The table below lists the maximum zone-centre phonon frequency without LO shift and volume per atom of 11 crystals that contain aluminium, all calculated with MACE-MPA-0 in MACE.

<table>
<tr><th>crystal</th><th>structure</th><th>max. phonon at Γ, no LO shift (cm⁻¹)</th><th>volume per atom (Å³)</th></tr>
<tr><td>Al4CdCuO8</td><td>F-43m</td><td>767</td><td>10.332</td></tr>
<tr><td>La2ScAl3O9</td><td>Cmmm</td><td>775</td><td>10.614</td></tr>
<tr><td>BaTiAl2O6</td><td>P4/mmm</td><td>895</td><td>10.653</td></tr>
<tr><td>Mn6AlAuC2</td><td>P4/mmm</td><td>604</td><td>11.913</td></tr>
<tr><td>SrAl2SnO6</td><td>P-3m1</td><td>886</td><td>12.363</td></tr>
<tr><td>TaAlCoCu</td><td>P4mm</td><td>313</td><td>13.402</td></tr>
<tr><td>Ti4AlInO2</td><td>P-6m2</td><td>378</td><td>13.628</td></tr>
<tr><td>AlIn2N3</td><td>P6_3mc</td><td>719</td><td>14.241</td></tr>
<tr><td>Al2Pt9Ge</td><td>P4/mmm</td><td>242</td><td>15.214</td></tr>
<tr><td>TiTaNbAl9</td><td>Fmm2</td><td>372</td><td>15.409</td></tr>
<tr><td>AlAg</td><td>CsCl type</td><td>155</td><td>16.902</td></tr>
</table>

There is a tendency for a larger volume per atom to go with a lower maximum zone-centre phonon frequency without LO shift. It is a tendency, not a strict rule. Compare BaTiAl2O6 with Al4CdCuO8: the volume per atom is 10.653 Å³ for BaTiAl2O6 and 10.332 Å³ for Al4CdCuO8, so BaTiAl2O6 has the larger volume per atom. Even so, its maximum zone-centre phonon frequency without LO shift of 895 cm⁻¹ is higher than the 767 cm⁻¹ of Al4CdCuO8. Averaged over the 5 crystals that contain oxygen, the volume per atom is 11.518 Å³. For the remaining crystals the mean is 14.514 Å³. Keep in mind that calculations like these don't tell us whether all of these crystals can actually be made. Some of them exist only on paper.